We calculated the formation energy, density and volume per atom of 13 crystals of space group Imm2 with LDA in VASP 6.6.1, and the table summarizes the results. Unlike the other columns, the mean atomic mass follows from the chemical formula and needs no calculation.

| crystal | mean atomic mass (u) | formation energy (eV/atom) | density (g/cm³) | volume per atom (Å³) |
|---|---|---|---|---|
| Ta3N5 | 76.6 | -1.25 | 11.4 | 11.19 |
| Hg3TeSeS | 140.1 | -0.17 | 8.1 | 28.72 |
| SrCdCuO3 | 51.9 | -1.73 | 6.8 | 12.71 |
| ZnCdHgTe3 | 126.9 | -0.28 | 6.8 | 31.18 |
| LaYAl2O6 | 37.8 | -3.77 | 6.1 | 10.22 |
| Zn4PbSe5 | 86.4 | -0.54 | 6.0 | 24.10 |
| GaIn2Sb3 | 110.8 | -0.09 | 5.8 | 31.64 |
| In3As2P | 87.5 | -0.21 | 5.5 | 26.57 |
| Ga3As2P | 65.0 | -0.35 | 5.1 | 21.22 |
| SiGe9 | 68.2 | 0.00 | 5.1 | 22.29 |
| Mg2Sn3SeS4 | 61.2 | -0.86 | 4.7 | 21.56 |
| Al4InSbAs4 | 64.4 | -0.33 | 4.3 | 24.61 |
| Al3As2P | 43.6 | -0.51 | 3.3 | 21.68 |

- Crystals with a larger volume per atom mostly have a higher formation energy as well, though this is a tendency and not a strict rule.
- Compare ZnCdHgTe3 with SiGe9. Although ZnCdHgTe3 has the larger volume per atom (31.18 Å³ versus 22.29 Å³), its formation energy of -0.28 eV/atom is lower than the 0.00 eV/atom of SiGe9.
- The volume per atom ranges from 10.22 Å³ for LaYAl2O6 to 31.64 Å³ for GaIn2Sb3.

The volumes here come from LDA, which usually gives them slightly smaller than measured. The densities are therefore slightly too high.